Data on crystals that contain aluminium: effective electron mass and effective hole mass

The following data cover 13 crystals that contain aluminium. Their effective electron mass and effective hole mass were calculated with PBE+D3(BJ), using VASP. All crystal structures were relaxed beforehand with PBEsol.

| crystal | structure | electron mass (mₑ) | hole mass (mₑ) |
|---|---|---|---|
| AlGa4SbAs4 | I-4m2 | 0.035 | 0.085 |
| AlGa2As3 | P-4m2 | 0.056 | 0.128 |
| AlInHgTe4 | I-4 | 0.105 | 0.203 |
| Al3InHg2Te8 | C2 | 0.187 | 0.215 |
| Al3SbAsP | Pmm2 | 0.244 | 0.316 |
| Al4N3F3 | C2 | 0.358 | 1.880 |
| AlBP2 | Pmc2_1 | 0.371 | 0.400 |
| Li3AlGa2SO5 | P1 | 0.397 | 1.074 |
| Al6GaBN8 | F-43m | 0.439 | 0.654 |
| AlBPN | Pmc2_1 | 0.539 | 0.374 |
| La4AlGa3O12 | R-3 | 0.556 | 1.732 |
| LaAl2BiO6 | P4/nbm | 0.594 | 1.032 |
| AlBN2 | Pmc2_1 | 0.704 | 0.908 |

Where the effective hole mass is larger, the effective electron mass is generally larger too. One departure from the tendency involves Al4N3F3 and AlBPN. Although Al4N3F3 has the larger effective hole mass of the two, at 1.880 mₑ against 0.374 mₑ, its effective electron mass of 0.358 mₑ is smaller than the 0.539 mₑ of AlBPN. Of the crystals listed, 3 contain oxygen. Their mean effective hole mass is 1.279 mₑ, compared with 0.516 mₑ for the others.